### Longitudinal speed of sound, mean nearest-neighbour distance, transverse speed of sound and Poisson's ratio in crystals that contain silicon

The table below lists the longitudinal speed of sound, mean nearest-neighbour distance, transverse speed of sound and Poisson's ratio of 8 crystals that contain silicon. I calculated all values with PET-OMat-S in UPET 0.3.1.

```
crystal                longitudinal speed of sound (km/s)  mean nearest-neighbour distance (Å)  transverse speed of sound (km/s)  Poisson's ratio
MoSi3C4 (P-43m)                                       8.8                                 1.93                               4.9             0.28
Co3NiSi3Ge (Pm)                                       6.4                                 2.29                               3.4             0.30
Ni3Pd2RuSi3 (Amm2)                                    5.9                                 2.35                               2.9             0.34
Zr2PdPtSiGe (Pmm2)                                    5.1                                 2.64                               2.6             0.31
TaIrSi (half-Heusler)                                 4.9                                 2.58                               2.4             0.34
Ni2Ir2SiGe3 (Pm)                                      4.8                                 2.40                               2.6             0.30
SiSn (wurtzite)                                       4.8                                 2.63                               2.8             0.23
SiSn3Pb2 (Cm)                                         3.0                                 2.75                               1.6             0.30
```

The transverse speed of sound and the mean nearest-neighbour distance largely move against each other: the higher the one, the smaller the other, as a rule. Zr2PdPtSiGe and TaIrSi break the pattern. With 2.6 km/s, Zr2PdPtSiGe has the higher transverse speed of sound (against 2.4 km/s for TaIrSi), while its mean nearest-neighbour distance of 2.64 Å is larger than the 2.58 Å of TaIrSi. SiSn3Pb2 has the largest mean nearest-neighbour distance here (2.75 Å), while MoSi3C4 sits at the other end with 1.93 Å. Calculations like these cannot tell us whether all of these crystals can actually be made, and some of them exist only on paper.